Crystals that contain palladium, calculated density and mean nearest-neighbour distance

Listed are 12 crystals that contain palladium with their density and mean nearest-neighbour distance, all computed at the PBEsol level in Quantum ESPRESSO.

```
crystal      structure  density (g/cm³)  mean nearest-neighbour distance (Å)
CuPdO2            R-3m             7.66                                1.956
PdRh2O4         spinel             7.65                                2.042
CoNi2PdSi4          Pm             6.62                                2.284
CoPd2Si6          Immm             5.59                                2.343
Ti5NiPd2Si8         Pm             5.41                                2.438
Pd3PtSi3Ge          Pm             9.32                                2.440
NbPdSi            Pnma             8.49                                2.495
TiPdSi2         Pmn2_1             6.19                                2.529
GaPd5As         P4/mmm            10.59                                2.558
InPd5As         P4/mmm            10.80                                2.582
PdPtTe4         P2_1/c             9.37                                2.713
AgAuPdSn2         P3m1            10.75                                2.729
```

The largest mean nearest-neighbour distance belongs to AgAuPdSn2 (2.729 Å), the smallest mean nearest-neighbour distance to CuPdO2 (1.956 Å). As a rule, the density is higher where the mean nearest-neighbour distance is larger.

Ti5NiPd2Si8 is an exception: its mean nearest-neighbour distance is larger than that of CuPdO2 (2.438 Å against 1.956 Å), yet its density is lower (5.41 g/cm³ against 7.66 g/cm³). For Ti5NiPd2Si8 the mean nearest-neighbour distance is 2.438 Å and the density is 5.41 g/cm³. For Pd3PtSi3Ge they are 2.440 Å and 9.32 g/cm³, so only the density differs clearly.